# Point defects in crystals that contain fluorine: change in volume per atom, distance to the site's neighbours and substitution energy

This table gives calculated values of the change in volume per atom, distance to the site's neighbours and substitution energy for 8 point defects in crystals that contain fluorine, obtained with SevenNet-0 in SevenNet 0.13.0.

| crystal | crystal structure | defect | change in volume (%) | mean distance to neighbours (Å) | substitution energy (eV) |
|---|---|---|---|---|---|
| Ca3PbF8 | Pm-3m | O-doped, cell of 24 atoms | -0.399 | 2.6657 | 3.43 |
| MgZnF4 | Cmmm | Ga-doped, −2% biaxial strain in the (001) plane, cell of 24 atoms | 0.009 | 1.9817 | 0.60 |
| PbF2 | R-3m | O-doped, −3% biaxial strain in the (111) plane, cell of 24 atoms | 0.330 | 2.7851 | 2.69 |
| Cs3AlF6 | Fm-3m | O-doped, cell of 40 atoms | 0.388 | 1.9033 | 3.95 |
| LiF | I4/mmm | Zn-doped, +0.5% biaxial strain in the (001) plane, cell of 32 atoms | 1.416 | 2.0705 | 4.13 |
| CaF2 | fluorite | S-doped, cell of 48 atoms | 2.822 | 2.6008 | 5.83 |
| MgF2 | P4_2/mnm | S-doped, +1.5% biaxial strain in the (001) plane, cell of 24 atoms | 3.021 | 2.3092 | 6.33 |
| SrSnF4 | R-3m | S-doped, cell of 24 atoms | 6.770 | 2.7344 | 3.71 |

As a rule, a higher substitution energy goes with a larger change in volume per atom, though not in every case. Compare Zn-doped LiF (substitution energy 4.13 eV, change in volume per atom 1.416 %) with S-doped SrSnF4 (substitution energy 3.71 eV, change in volume per atom 6.770 %). The substitution energy is higher for Zn-doped LiF, but the change in volume per atom is smaller, contrary to the tendency. The change in volume per atom is largest for S-doped SrSnF4 (6.770 %) and smallest for O-doped Ca3PbF8 (-0.399 %).

Energies of the defects refer to the neutral state and to exchange of atoms with the pure elements.